# Point defects in crystals that contain sulfur: change in volume per atom and gap between filled and empty levels

This entry collects calculated values of the change in volume per atom and gap between filled and empty levels for 10 point defects in crystals that contain sulfur. All calculations were carried out in the unnamed code at the HSE06+D3(BJ) level.

<table>
<tr><th>crystal</th><th>crystal structure</th><th>defect</th><th>change in volume (%)</th><th>gap between filled and empty levels (eV)</th></tr>
<tr><td>Hf2PtS6</td><td>P-3m1</td><td>I-doped, cell of 36 atoms</td><td>1.7</td><td>0.000</td></tr>
<tr><td>HfS3</td><td>P2_1/m</td><td>Te-doped, cell of 32 atoms</td><td>2.3</td><td>1.540</td></tr>
<tr><td>SnS2</td><td>R-3m</td><td>Zr-doped, cell of 36 atoms</td><td>0.1</td><td>1.457</td></tr>
<tr><td>TiS2</td><td>CdI2 type</td><td>Sb-doped, cell of 27 atoms</td><td>-0.4</td><td>0.000</td></tr>
<tr><td>Bi2S2O</td><td>Cmme</td><td>Te-doped, cell of 30 atoms</td><td>2.9</td><td>1.056</td></tr>
<tr><td>GeS2</td><td>P4_2/nmc</td><td>Bi-doped, cell of 24 atoms</td><td>3.8</td><td>0.000</td></tr>
<tr><td>Zn2In2S5</td><td>R3m</td><td>Cd-doped, cell of 36 atoms</td><td>1.1</td><td>1.208</td></tr>
<tr><td>S</td><td>P3_221</td><td>Co-doped, cell of 27 atoms</td><td>-2.0</td><td>1.895</td></tr>
<tr><td>SiS2</td><td>CdI2 type</td><td>Ge-doped, cell of 27 atoms</td><td>1.1</td><td>2.018</td></tr>
<tr><td>NbS3</td><td>P-1</td><td>Zr-doped, cell of 32 atoms</td><td>-0.7</td><td>0.000</td></tr>
</table>

No consistent relation between the gap between filled and empty levels and the change in volume per atom can be seen in these data.